## Comparison of crystals of space group P4mm by calculated volume per atom, formation energy and density

The table collects the calculated volume per atom, formation energy and density of 11 crystals of space group P4mm, obtained with SevenNet-0 as implemented in SevenNet.

```
crystal	volume per atom (Å³)	formation energy (eV/atom)	density (g/cm³)
Fe2Co3Cu2Pt7	13.69	-0.1334	15.4
TiFeCoPt	13.30	-0.4524	11.2
NiAgRu2	14.12	0.2442	10.8
Fe4SbP	13.30	-0.1832	7.8
Al2NiCu2Ag	13.34	-0.2910	7.2
HfSi3CN3	9.54	-0.4009	6.9
Sc2GaIn3N6	12.08	-0.5169	6.7
TiPbSe3	28.41	-0.8065	5.8
LiSnO3	13.71	-1.3168	4.2
MgZrO3	14.70	-2.7490	3.7
CaSnS3	26.45	-0.8895	3.2
```

Crystals with a higher formation energy tend to have a higher density as well. The tendency does not hold for Fe4SbP and TiFeCoPt. With a formation energy of −0.1832 eV/atom, Fe4SbP exceeds TiFeCoPt (−0.4524 eV/atom), but its density, 7.8 g/cm³, is lower than that of TiFeCoPt, 11.2 g/cm³. Values of the formation energy range from −2.7490 eV/atom for MgZrO3 to 0.2442 eV/atom for NiAgRu2.